### Table of band gaps for crystals of space group R-3c

We calculated the band gaps of 9 crystals of space group R-3c with r2SCAN+D4, using VASP, and collected the results in this table. The structures used here come from an earlier relaxation with PBEsol. The mean atomic mass column comes straight from the chemical formula, not from the calculations.

\begin{tabular}{lrr}
\hline
crystal & mean atomic mass (u) & band gap (eV) \\
\hline
Al2Te3 & 87.4 & 0.644 \\
LiBiO3 & 52.8 & 0.965 \\
Lu2S3 & 89.2 & 2.803 \\
LiBiS3 & 62.4 & 0.000 \\
In2Se3 & 93.3 & 0.000 \\
Al2S3 & 30.0 & 2.924 \\
ZnCO3 & 25.1 & 4.348 \\
AlInO3 & 38.0 & 2.776 \\
LiBiSe3 & 90.6 & 0.000 \\
\hline
\end{tabular}

The band gap hardly tells Lu2S3 and AlInO3 apart (2.803 eV against 2.776 eV). The mean atomic mass does, with 89.2 u against 38.0 u. On the whole, a larger band gap goes along with a lower mean atomic mass in this table. Not every pair fits. The band gap of Lu2S3 is larger than that of LiBiO3 (2.803 eV against 0.965 eV), and still the mean atomic mass of Lu2S3 is higher (89.2 u against 52.8 u). On average, the band gap is 0.322 eV for the 3 crystals that contain bismuth and 2.249 eV for the rest.